Crystals that contain phosphorus, band gap and formation energy from calculation

The table lists the band gap and formation energy of 9 crystals that contain phosphorus, calculated with r2SCAN in VASP.

```
crystal      structure  band gap (eV)  formation energy (eV/atom)
B3PN2             Imm2          1.036                       −0.60
ZrHf2PC            R3m          0.000                       −0.90
Ba2PCl            R-3m          1.445                       −1.96
RbKSn8P6O24         R3          4.115                       −2.13
CaPbP2           I-42d          1.029                       −0.38
K4HgP2            R-3m          1.295                       −0.49
B5As2PN2           R3m          0.000                       −0.08
In4SbAsP2          R3m          0.000                       −0.30
AlGa3TlP5          R3m          0.984                       −0.39
```

A higher formation energy is mostly accompanied by a smaller band gap. Compared with ZrHf2PC, CaPbP2 has a higher formation energy (−0.38 eV/atom against −0.90 eV/atom), while its band gap is larger (1.029 eV against 0.000 eV).